Calculated effective electron mass and band gap of crystals of two elements

Calculations with r2SCAN, carried out in VASP 6.6.1, provided the effective electron mass and band gap of the 14 crystals of two elements given in the table. The geometries were not relaxed in these calculations but had been optimized earlier with PBE+D3(BJ).

| crystal | electron mass (mₑ) | band gap (eV) |
|---|---|---|
| HgO (Pnma) | 1.30 | 1.37 |
| AlCl3 (C2/m) | 1.00 | 5.82 |
| CaCl2 (R-3m) | 0.89 | 5.76 |
| BaO (P4/nmm) | 0.79 | 4.15 |
| MoS2 (P6_3/mmc) | 0.57 | 0.88 |
| MoSe2 (R3m) | 0.57 | 0.85 |
| HgS (P3_221) | 0.56 | 1.48 |
| TeO2 (Pbca) | 0.50 | 2.40 |
| SrO (P4/nmm) | 0.40 | 3.86 |
| CdCl2 (R-3m) | 0.38 | 4.09 |
| MgCl2 (R-3m) | 0.38 | 6.40 |
| MgO (rock salt) | 0.36 | 5.63 |
| SnSe2 (CdI2 type) | 0.27 | 0.60 |
| ZnO (rock salt) | 0.21 | 1.47 |

The effective electron mass is largest for HgO (1.30 mₑ) and smallest for ZnO (0.21 mₑ). When the crystals are compared by band gap, no consistent trend in the effective electron mass is observed.